Table of maximum gap near the Fermi level and defect formation energy for point defects in crystals that contain aluminium

For 15 point defects in crystals that contain aluminium, the maximum gap near the Fermi level and defect formation energy were calculated with PBEsol, using Quantum ESPRESSO 7.5, and the results are collected in the table.

| crystal | crystal structure | defect | max. gap near the Fermi level (eV) | defect formation energy (eV) |
|---|---|---|---|---|
| GaAlP2 | Pmn2_1 | P-on-Ga antisite, +1.5% biaxial strain in the (001) plane, cell of 32 atoms | 0.6 | 2.605 |
| Al3Ga2InP6 | Cm | In-on-Ga antisite (site 2 of 2), cell of 36 atoms | 1.4 | 0.509 |
| AlGaO3 | R-3 | Al interstitial, cell of 41 atoms | 2.6 | 5.227 |
| ScAlO3 | R3c | Al vacancy, cell of 39 atoms | 4.4 | 12.306 |
| Sc2AlInN4 | R-3m | Sc-on-In antisite, cell of 32 atoms | 1.1 | −4.657 |
| AlGa2N3 | P3m1 | Ga vacancy (site 2 of 4), cell of 47 atoms | 1.0 | 7.517 |
| LaAlO3 | Imma | O vacancy (site 1 of 2), cell of 39 atoms | 2.2 | 6.329 |
| LaYAl2O6 | Imm2 | Al-on-Y antisite, cell of 40 atoms | 4.3 | 4.026 |
| Al2PbS4 | Cccm | F interstitial, cell of 29 atoms | 2.5 | −1.405 |
| AlInSn2O6 | R3 | In vacancy, cell of 39 atoms | 1.0 | 0.578 |
| AlGa2As2P | I-4m2 | As-on-P antisite, cell of 30 atoms | 1.2 | 0.153 |
| ScAlCO | P6_3mc | Sc interstitial, cell of 33 atoms | 1.0 | 4.147 |
| AlGaIn2O6 | R3 | Al-on-In antisite (site 1 of 2), cell of 40 atoms | 2.1 | −2.913 |
| AlIn2N3 | Cmc2_1 | Al interstitial, cell of 37 atoms | 0.7 | 4.389 |
| AlGaB4N6 | Pm | F interstitial, cell of 25 atoms | 2.5 | 2.778 |

Of all crystals in the table, the Al vacancy in ScAlO3 has the highest defect formation energy, at 12.306 eV, and the Sc-on-In antisite in Sc2AlInN4 the lowest, at −4.657 eV. The defect formation energy and the maximum gap near the Fermi level show no clear relation in this table. A mean defect formation energy of −0.419 eV is found for the 5 crystals that contain indium, compared with 4.368 eV for all others. In these calculations the defects carry no charge. The energies assume that atoms are exchanged with the pure elements.